Table of elastic constant C11, formation energy, elastic constant C33 and elastic constant C12 for crystals of three elements

Calculated values of elastic constant C11, formation energy, elastic constant C33 and elastic constant C12 for 13 crystals of three elements follow. Method: PET-MAD-S 1.6, program: UPET.

| crystal | structure | C11 (GPa) | formation energy (eV/atom) | C33 (GPa) | C12 (GPa) |
|---|---|---|---|---|---|
| Si7Ge3C4 | R3m | 201 | 0.276 | 321.2 | 52 |
| Si4GeSn3 | R3m | 101 | 0.174 | 124.7 | 38 |
| Ca4ZnBi | P4mm | 40 | -0.475 | 63.2 | 17 |
| Tl3SbTe3 | R3m | 20 | -0.305 | 31.2 | 12 |
| GaInP2 | P-4m2 | 131 | -0.421 | 108.4 | 27 |
| ZnPbS2 | R-3m | 101 | -0.654 | 132.3 | 65 |
| LuB2C2 | P4/mbm | 433 | -0.539 | 213.1 | 201 |
| HfTa2C3 | P-3m1 | 441 | -0.885 | 362.8 | 133 |
| In2PN | P3m1 | 142 | -0.071 | 176.4 | 65 |
| Mg2SeS | P3m1 | 79 | -1.566 | 86.4 | 42 |
| In5AsN4 | R3m | 167 | -0.041 | 207.8 | 86 |
| Mg4CdSe5 | R3m | 76 | -1.330 | 80.7 | 36 |
| Ga4P3N | R3m | 168 | -0.372 | 209.3 | 62 |

- Of all entries, HfTa2C3 reaches the highest elastic constant C33 (362.8 GPa), while Tl3SbTe3 has the lowest (31.2 GPa).
- The elastic constant C33 and the elastic constant C11 tend to increase together across the table.
- Counterexample: ZnPbS2, elastic constant C33 132.3 GPa, elastic constant C11 101 GPa, against GaInP2, elastic constant C33 108.4 GPa, elastic constant C11 131 GPa. The elastic constant C33 is higher for ZnPbS2, the elastic constant C11 lower.
- Averaged over the 3 crystals that contain carbon, the elastic constant C33 is 299.0 GPa. The remaining entries average 122.0 GPa.